Crystals of three elements: band gap and effective electron mass

Using GPAW with r2SCAN+D3(BJ), band gap and effective electron mass were computed for 11 crystals of three elements, and these values make up the table below. Structural relaxation was not part of these runs: it had been done before with PBE. Only the mean atomic mass was obtained without calculation, simply from the formula.

```
crystal	structure	band gap (eV)	electron mass (mₑ)	mean atomic mass (u)
Mg4TeSe3	P-43m	2.674	0.25	57.72
BaLiBi	P-62m	0.913	0.22	117.75
ZnSnCl6	R-3	2.156	0.57	49.60
K6HgTe4	P6_3mc	1.672	0.32	85.96
BaSrF4	P4/mmm	6.982	0.57	50.16
AlInO3	R3c	2.892	0.30	37.96
K2SiF6	Fm-3m	8.153	0.58	24.47
GaBP2	R3m	0.715	0.31	35.62
Ga6As5P	Cm	0.887	0.05	68.66
Al3As2P	P3m1	1.743	0.33	43.63
Na2HCl	R-3m	4.537	0.54	20.61
```

If the rows are compared pairwise, the one with the larger band gap usually also has the larger effective electron mass. Compare Mg4TeSe3 with K6HgTe4. With 2.674 eV against 1.672 eV, Mg4TeSe3 has the larger band gap, and still its effective electron mass is smaller: 0.25 mₑ against 0.32 mₑ. The effective electron mass ranges from 0.05 mₑ for Ga6As5P up to 0.58 mₑ for K2SiF6.